All of the numbers in the following table come from calculations with r2SCAN, run in the unnamed code. They give the maximum atomic spin moment, defect formation energy and maximum shift of a host atom of 10 point defects in crystals that contain germanium.

| crystal | crystal structure | defect | max. spin moment of an atom (μB) | defect formation energy (eV) | max. shift of a host atom (Å) |
|---|---|---|---|---|---|
| Mn6ZnGeN2 | P4/mmm | Zn-on-Ge antisite, cell of 40 atoms | 3.3 | −0.5 | 0.0 |
| Co9Ge4B2 | I-42m | B interstitial, cell of 31 atoms | 1.1 | 0.7 | 1.1 |
| Mg2TiGeO6 | R3 | Ti-on-Mg antisite (site 2 of 2), cell of 40 atoms | 0.7 | 1.0 | 0.1 |
| Ni8Ge | I4/mmm | Ni vacancy (next to 2 Ge and 10 Ni), cell of 26 atoms | 0.6 | 1.1 | 0.0 |
| GaFe3Ge2 | P6/mmm | B interstitial, cell of 37 atoms | 2.4 | 2.2 | 0.4 |
| SiGe4SnN8 | I-4 | N vacancy (next to 2 Ge and 1 Si), cell of 27 atoms | 0.1 | 3.4 | 0.2 |
| InAgGeSe4 | I-4 | In vacancy, cell of 34 atoms | 0.3 | 3.7 | 1.1 |
| SiGe5N8 | I-4 | N interstitial, cell of 29 atoms | 0.2 | 4.2 | 0.6 |
| Si5GeN8 | Pm | N vacancy (site 2 of 8), cell of 27 atoms | 0.1 | 4.7 | 0.4 |
| GeSn3O8 | Cmmm | Sn vacancy (site 1 of 2), cell of 47 atoms | 0.5 | 13.1 | 0.2 |

Averaged over the 3 crystals that contain silicon, the maximum atomic spin moment is 0.1 μB. For all the other crystals, the average is 1.3 μB. There is a clear inverse trend between the maximum atomic spin moment and the defect formation energy. On the whole, the crystals with a larger maximum atomic spin moment show a lower defect formation energy. Not every pair follows the trend, however. The Sn vacancy in GeSn3O8 has a larger maximum atomic spin moment than the N vacancy in SiGe4SnN8, with 0.5 μB compared with 0.1 μB, but its defect formation energy of 13.1 eV is higher than the 3.4 eV of the N vacancy in SiGe4SnN8. The defects considered are neutral, and each energy is given for atoms that are exchanged with the pure elements.